For 13 crystals of space group Pm-3m I have put together the mean nearest-neighbour distance and elastic constant C12 below. None of these numbers are measured. They come from PET-MAD-S 1.6 calculations run in UPET. I should add that the mean atomic mass was not calculated in the runs. You get it from the formula alone.

| crystal | mean nearest-neighbour distance (Å) | mean atomic mass (u) | C12 (GPa) |
|---|---|---|---|
| La4SbAs3 | 3.1308 | 113 | 15.1 |
| In | 3.0240 | 115 | 20.9 |
| Y4PTe3 | 3.0229 | 96 | 18.7 |
| Ca3PF3 | 2.6389 | 30 | 16.0 |
| Mg3GaP | 2.6208 | 35 | 19.6 |
| Ti3AlSi | 2.4844 | 40 | 21.7 |
| Sc3CdC | 2.4511 | 52 | 36.9 |
| Ca3NF3 | 2.3954 | 27 | 31.1 |
| Sc3AgN | 2.3774 | 51 | 76.9 |
| Hf3TaC4 | 2.2941 | 96 | 84.2 |
| Hf3CdN4 | 2.2825 | 88 | 114.0 |
| Hf3CuN4 | 2.2332 | 82 | 140.3 |
| Ga3InN4 | 2.1739 | 48 | 180.2 |

Ga3InN4 has the highest elastic constant C12 in the table, at 180.2 GPa. The lowest elastic constant C12 belongs to La4SbAs3, at 15.1 GPa. There is a tendency for a higher elastic constant C12 to go with a smaller mean nearest-neighbour distance. It is a tendency, not a strict rule. An example that does not fit is In, whose elastic constant C12 of 20.9 GPa is higher than the 16.0 GPa of Ca3PF3, while its mean nearest-neighbour distance, at 3.0240 Å, is larger than the 2.6389 Å of Ca3PF3.